We report the maximum shift of a host atom and density of states near the Fermi level of 7 point defects in crystals that contain titanium. All values were computed with PBEsol in GPAW 26.7.0.

```
crystal     crystal structure                                                       defect  max. shift of a host atom (Å)  DOS within 0.4 eV of the Fermi level (states/eV per atom)
Ti3NbCo8                P-4m2  Ti vacancy (next to 12 Co, 2 Nb and 2 Ti), cell of 23 atoms                           0.26                                                      1.420
TiH2                 fluorite                                  H vacancy, cell of 47 atoms                           0.03                                                      0.467
Ti3Be2Ga                P-3m1                          Ga-on-Be antisite, cell of 36 atoms                           0.65                                                      0.720
HfTiMo2N2                  Pm                          Mo-on-Hf antisite, cell of 24 atoms                           0.05                                                      0.519
Ti2SiGe                  Pmmm                          Si-on-Ge antisite, cell of 32 atoms                           0.08                                                      0.638
TiTa2C3                  Immm                          Ti-on-Ta antisite, cell of 30 atoms                           0.02                                                      0.298
Ti2Ga2PtRh              P-6m2                                 Ti vacancy, cell of 35 atoms                           0.18                                                      0.654
```

We observe a positive trend between the maximum shift of a host atom and the density of states near the Fermi level. Exceptions may occur. An exception appears for the Ga-on-Be antisite in Ti3Be2Ga and the Ti vacancy in Ti3NbCo8. Their maximum shifts of a host atom are 0.65 Å and 0.26 Å, so the maximum shift of a host atom of the Ga-on-Be antisite in Ti3Be2Ga is larger. Their densities of states near the Fermi level are 0.720 states/eV per atom and 1.420 states/eV per atom, so the density of states near the Fermi level of the Ga-on-Be antisite in Ti3Be2Ga is lower. At 1.420 states/eV per atom, the Ti vacancy in Ti3NbCo8 shows the highest density of states near the Fermi level of the set. The Ti-on-Ta antisite in TiTa2C3 shows the lowest, with 0.298 states/eV per atom.